Calculations with PBE, performed in VASP, provide the formation energy, net spin moment per atom outside the frozen 4f shells and volume per atom of 9 crystals that contain cobalt, which are shown in the table. While the other quantities were calculated, the mean atomic mass is obtained simply from the formula.

\begin{tabular}{lrrrr}
\hline
crystal & formation energy (eV/atom) & mean atomic mass (u) & net moment per atom, without frozen 4f (μB) & volume per atom (Å³) \\
\hline
Nd2Co4Ge3Sn2 (Cmcm) & -0.327 & 89 & 0.07 & 18.6 \\
NdInCoCu4 (Pnma) & -0.142 & 82 & 0.00 & 15.9 \\
Dy2CoSi3Ge (Cmcm) & -0.567 & 77 & 0.00 & 18.9 \\
SmErTa2Co22 (Cm) & -0.089 & 76 & 1.12 & 12.6 \\
Tm2Fe12Co2Ru3 (R-3m) & 0.035 & 75 & 1.43 & 13.6 \\
DyV2Fe5Co5 (Imm2) & -0.092 & 64 & 1.02 & 12.6 \\
Pr5Co19B6 (P6/mmm) & -0.230 & 63 & 0.48 & 12.6 \\
Er4CoSi12 (Im-3m) & -0.283 & 63 & 0.00 & 16.4 \\
Pr2Co2SiS8 (Cmc2\_1) & -1.271 & 53 & 0.00 & 20.5 \\
\hline
\end{tabular}

- The 3 crystals that contain silicon have a mean volume per atom of 18.6 Å³, compared with 14.3 Å³ for the others.
- Crystals with a higher formation energy tend to have a smaller volume per atom, although the relation is not strict.
- A case that does not fit is that of Tm2Fe12Co2Ru3 and DyV2Fe5Co5. The formation energy is 0.035 eV/atom for Tm2Fe12Co2Ru3 and -0.092 eV/atom for DyV2Fe5Co5, and the volume per atom is 13.6 Å³ and 12.6 Å³, so the crystal with the higher formation energy here has the larger volume per atom.